**The lattice parameter c and density of crystals of space group P4mm that contain nitrogen from calculation**

Table 1 lists the lattice parameter c and density of 8 crystals of space group P4mm that contain nitrogen. I calculated all values with HSE06 in the unnamed plane-wave code.

| crystal | c (Å) | density (g/cm³) |
|---|---|---|
| Hf2Nb2CN3 | 9.03 | 11.0 |
| HfTiCN | 8.90 | 9.6 |
| Zr2Nb2CN3 | 9.05 | 7.7 |
| Nb2V2CN3 | 8.47 | 7.3 |
| TiMoCN | 8.59 | 7.2 |
| Ti2Nb2CN3 | 8.63 | 6.9 |
| TiNbCN | 8.66 | 6.7 |
| TiVCN | 8.33 | 5.7 |

The density and the lattice parameter c broadly go together in this table. A higher density usually comes with a larger lattice parameter c. This does not hold for Nb2V2CN3 and TiNbCN. Although Nb2V2CN3 has the higher density (7.3 g/cm³ against 6.7 g/cm³), its lattice parameter c (8.47 Å) is smaller than that of TiNbCN (8.66 Å).